The table below lists the volume per atom, shear modulus and Debye temperature of 17 crystals of two elements, which I calculated with PBE in CP2K.

| crystal | structure | volume per atom (Å³) | shear modulus (GPa) | elastic Debye temperature (K) |
|---|---|---|---|---|
| FeP2 | Pnnm | 12.79 | 156.15 | 774.7 |
| GeC | zinc blende | 12.31 | 148.28 | 722.5 |
| WMo | Cmmm | 15.97 | 134.06 | 400.8 |
| FeAs2 | Pnnm | 15.48 | 111.37 | 512.0 |
| PtSi | Pnma | 15.38 | 71.05 | 326.1 |
| PtAs2 | Pnnm | 19.34 | 68.91 | 326.2 |
| SiGe | R-3m | 22.05 | 55.73 | 449.2 |
| SiSn | R-3m | 28.08 | 37.02 | 316.5 |
| BaSi2 | P4_332 | 25.72 | 33.80 | 318.6 |
| SrSi2 | P4_132 | 23.39 | 31.43 | 352.4 |
| BaAl2 | cubic Laves | 26.06 | 31.40 | 308.3 |
| GeSn | wurtzite | 30.14 | 29.10 | 249.1 |
| PdS | P4_2/mmc | 19.52 | 20.52 | 233.7 |
| Sr5Pb3 | I4/mmm | 38.88 | 13.07 | 148.1 |
| CuCl | zinc blende | 20.37 | 10.47 | 198.3 |
| HgTe | P3_221 | 33.48 | 9.61 | 111.9 |
| Ag2O | Pn-3m | 18.88 | 4.49 | 103.9 |

No crystal in the table exceeds FeP2 in shear modulus (156.15 GPa), and none falls below Ag2O (4.49 GPa). In general, a higher shear modulus goes with a higher Debye temperature in this set, with some exceptions. Not every crystal fits. Compared with SiGe, PtSi has a higher shear modulus (71.05 GPa versus 55.73 GPa) but a lower Debye temperature (326.1 K versus 449.2 K).

With PBE, volumes usually come out slightly too large and densities correspondingly slightly too low.